Here we look at 15 crystals that contain sodium. Their density, formation energy, transverse speed of sound and elastic constant C13, as listed below, are results of calculations with PBE, performed in VASP 6.6.1.

```
crystal    structure  density (g/cm³)  formation energy (eV/atom)  transverse speed of sound (km/s)  C13 (GPa)
NaS            P-62m              2.0                       -0.83                               2.5      10.62
Na2ClF        P4/mmm              2.2                       -2.16                               2.9      13.62
Na3Sb       P6_3/mmc              2.7                       -0.44                               2.1       4.52
Na2LiInP2      P-4m2              3.0                       -0.48                               2.7      19.08
NaYS2           R-3m              3.2                       -1.87                               3.0      22.57
NaInSe        P4/mmm              3.8                       -0.47                               1.6      -2.30
NaNbO3           R-3              4.1                       -2.56                               3.1      27.28
Na2Sn2O3        R-3m              4.2                       -1.36                               2.3       9.94
NaCuAs      P6_3/mmc              4.3                       -0.22                               2.1      14.97
NaInO         P4/mmm              4.9                       -0.93                               2.6      18.94
NaLaTi2O6     P4/mmm              4.9                       -3.06                               4.3     119.77
NaAgO         P4/mmm              5.0                       -0.74                               2.4      24.35
NaLaZr2O6     P4/mmm              5.2                       -3.17                               3.8      98.95
KNaTa2O6      P4/mmm              6.7                       -2.66                               4.1      72.78
NaTl2         P6/mmm              7.9                       -0.07                               0.7      12.85
```

The elastic constant C13 ranges from -2.30 GPa for NaInSe to 119.77 GPa for NaLaTi2O6. When we compare transverse speed of sound and elastic constant C13, we find that the two tend to rise together: a higher transverse speed of sound mostly goes with a higher elastic constant C13. Not every crystal fits this picture. For Na2ClF the transverse speed of sound is 2.9 km/s, which is higher than the 2.4 km/s of NaAgO, but for NaAgO the elastic constant C13 is 24.35 GPa, and that of Na2ClF, 13.62 GPa, is lower. A further exception concerns NaS and NaCuAs: NaS has the higher transverse speed of sound (2.5 km/s against 2.1 km/s), yet its elastic constant C13 is lower than that of NaCuAs (10.62 GPa against 14.97 GPa). Averaged over the 7 crystals that contain oxygen, the elastic constant C13 comes to 53.14 GPa, compared with 11.99 GPa for the others.